### Table of gap between filled and empty levels, distance to the site's neighbours and maximum atomic spin moment, tellurium-doped crystals that contain iodine

This table holds calculated gap between filled and empty levels, distance to the site's neighbours and maximum atomic spin moment for 6 tellurium-doped crystals that contain iodine. The calculations used PBEsol as implemented in VASP.

\begin{tabular}{lrrrrr}
\hline
crystal & crystal structure & defect & gap between filled and empty levels (eV) & mean distance to neighbours (Å) & max. spin moment of an atom (μB) \\
\hline
NaI & rock salt & Te-doped, cell of 32 atoms & 0.00 & 3.1971 & 0.4 \\
MgIBr & – & Te-doped, sheet, cell of 36 atoms & 0.00 & 2.8721 & 0.3 \\
NaCa2TlI6 & Amm2 & Te-doped, cell of 30 atoms & 0.07 & 3.1820 & 0.4 \\
SrLi4Se2I2 & P4/mmm & Te-doped, cell of 36 atoms & 0.08 & 3.2775 & 0.3 \\
RbKIBr & P4/mmm & Te-doped, cell of 32 atoms & 0.12 & 3.4961 & 0.4 \\
KNaI2 & R-3m & Te-doped, cell of 28 atoms & 0.19 & 3.3842 & 0.4 \\
\hline
\end{tabular}

In most cases, the distance to the site's neighbours is larger where the gap between filled and empty levels is larger. One case against the trend: for Te-doped NaCa2TlI6 the gap between filled and empty levels is 0.07 eV and the distance to the site's neighbours is 3.1820 Å, for Te-doped NaI the gap between filled and empty levels is 0.00 eV and the distance to the site's neighbours is 3.1971 Å. The larger gap between filled and empty levels here comes with the smaller distance to the site's neighbours.